# Fermi velocity and mean nearest-neighbour distance of crystals of space group P2/m

We report here the Fermi velocity and mean nearest-neighbour distance of 13 crystals of space group P2/m, each calculated with PBEsol in GPAW 26.7.0.

```
crystal   mean Fermi velocity (×10⁵ m/s)  mean nearest-neighbour distance (Å)
Al2CoNi                            3.354                               2.4793
AlNiCu2                            5.417                               2.4849
Al2CuPt                            7.436                               2.6042
CoCuPt2                            2.906                               2.6207
FeNiPt2                            3.455                               2.6237
FeNiPdPt                           2.968                               2.6248
ScCrMo2                            3.507                               2.6452
ScVMo2                             3.754                               2.6523
ZrCrMo2                            4.685                               2.6551
AlWMo2                             4.079                               2.6569
HfTiMo2                            4.108                               2.6890
TiNbMo2                            3.882                               2.7008
Nb3W                               4.829                               2.7754
```

Within this set, the Fermi velocity shows no evident dependence on the mean nearest-neighbour distance.